This table records the elastic constant C12, maximum zone-centre phonon frequency without LO shift and volume per atom calculated for 13 crystals of space group P3m1. UPET 0.3.1 was used with PET-OMAD-S throughout.

| crystal | C12 (GPa) | max. phonon at Γ, no LO shift (cm⁻¹) | volume per atom (Å³) |
|---|---|---|---|
| Al6PN5 | 100.8 | 813.52 | 11.720 |
| TaWSi2C4 | 125.8 | 768.12 | 11.862 |
| TaWPC | 229.6 | 710.15 | 15.775 |
| YScInN3 | 109.4 | 599.03 | 12.633 |
| YInN2 | 116.0 | 534.04 | 16.578 |
| Al2InBSb4 | 36.5 | 514.21 | 27.396 |
| GaAlP2 | 56.0 | 429.86 | 20.302 |
| CuAsS2 | 69.4 | 365.53 | 17.661 |
| AlIn2As2P | 41.1 | 350.04 | 25.461 |
| MgCd5Se3S3 | 47.5 | 349.69 | 26.055 |
| Mg3Sn3SeS5 | 37.3 | 323.09 | 21.017 |
| Hg3Te2S | 33.2 | 238.69 | 31.437 |
| Cu3Au3Sn5Bi | 71.4 | 219.80 | 20.783 |

Where the elastic constant C12 was higher, the volume per atom was usually smaller. One counterexample was TaWPC, whose elastic constant C12 of 229.6 GPa was higher than that of Al6PN5, at 100.8 GPa. Its volume per atom, 15.775 Å³, was nevertheless larger than the 11.720 Å³ found for Al6PN5. A mean volume per atom of 13.644 Å³ was found for the 3 crystals that contain nitrogen, compared with 21.775 Å³ for the remaining ones. No crystal in the table had a volume per atom above that of Hg3Te2S, which was 31.437 Å³, or below that of Al6PN5, which was 11.720 Å³.